Listed below are 9 films with (001) faces together with their surface energy and mean nearest-neighbour distance. All values were calculated with MACE-MPA-0 using MACE 0.3.16.

| crystal | crystal structure | film | surface energy (J/m²) | mean nearest-neighbour distance (Å) |
|---|---|---|---|---|
| Ni5Pd(001) | P2/m | 6.1 Å | 2.33 | 2.4920 |
| NiSi(001) | Pnma | 8.3 Å | 1.88 | 2.2841 |
| HfTiO4(001) | P2/c | 5.0 Å | 1.05 | 1.9375 |
| TiO2(001) | I4_1/amd | 12.0 Å | 0.96 | 1.9501 |
| ThSb(001) | rock salt | 15.7 Å | 0.67 | 3.1316 |
| Y(001) | fcc | 9.9 Å | 0.63 | 3.3475 |
| LuBi(001) | rock salt | 12.5 Å | 0.42 | 3.0605 |
| MgPb(001) | Pmma | 10.7 Å | 0.36 | 3.2176 |
| PbTe(001) | rock salt | 19.3 Å | 0.15 | 3.1361 |

Surface energy and mean nearest-neighbour distance tend to run in opposite directions: where the surface energy is higher, the mean nearest-neighbour distance is mostly smaller. Ni5Pd(001) and HfTiO4(001) go against this. Although the surface energy of Ni5Pd(001) (2.33 J/m²) is higher than that of HfTiO4(001) (1.05 J/m²), a larger mean nearest-neighbour distance is obtained for Ni5Pd(001): 2.4920 Å against 1.9375 Å. Of all crystals in the table, PbTe(001) has the lowest surface energy (0.15 J/m²) and Ni5Pd(001) the highest (2.33 J/m²).